The table lists the band gap and lattice parameter a of 6 crystals of space group R-3m that contain oxygen, calculated with HISS in the unnamed plane-wave code.

| crystal | band gap (eV) | a (Å) |
|---|---|---|
| NiO | 5.8 | 2.9467 |
| LaAgO2 | 4.7 | 3.8055 |
| AlGaAu2O4 | 2.1 | 2.9518 |
| VPbO2 | 0.0 | 3.1217 |
| CoNiO2 | 0.0 | 2.7887 |
| NiAgO2 | 0.0 | 2.9513 |

- The lattice parameter a is largest for LaAgO2, at 3.8055 Å, and smallest for CoNiO2, at 2.7887 Å.
- In this table, the band gap and the lattice parameter a show no clear relation.
- Mean lattice parameter a: 2.8956 Å for the 3 crystals that contain nickel, 3.2930 Å for the rest.